PBE calculations in VASP 6.6.1 gave the maximum atomic spin moment and density listed here for 9 crystals that contain ruthenium.

| crystal | max. spin moment of an atom (μB) | density (g/cm³) |
|---|---|---|
| MnCoPtRu (P4mm) | 3.39 | 12.70 |
| La2MnRuSi2 (P-4m2) | 2.44 | 6.40 |
| Sr2ScRuO6 (R-3) | 1.91 | 5.33 |
| Co2Cu4PtRu (P4mm) | 1.71 | 11.13 |
| Sr2RuSnO6 (P4/mcc) | 1.43 | 6.20 |
| CoNiRu2 (Pmmm) | 1.04 | 10.77 |
| Zn2RhRu (Heusler) | 0.61 | 10.03 |
| PtRuO4 (Cmmm) | 0.33 | 9.08 |
| NiCu3Ru2 (P-3m1) | 0.33 | 9.91 |

The maximum atomic spin moment averages 2.05 μB among the 3 crystals that contain cobalt and 1.18 μB among the rest. In this table, maximum atomic spin moment and density show no clear relation.

As usual for PBE, volumes come out a little larger than measured and densities a little lower.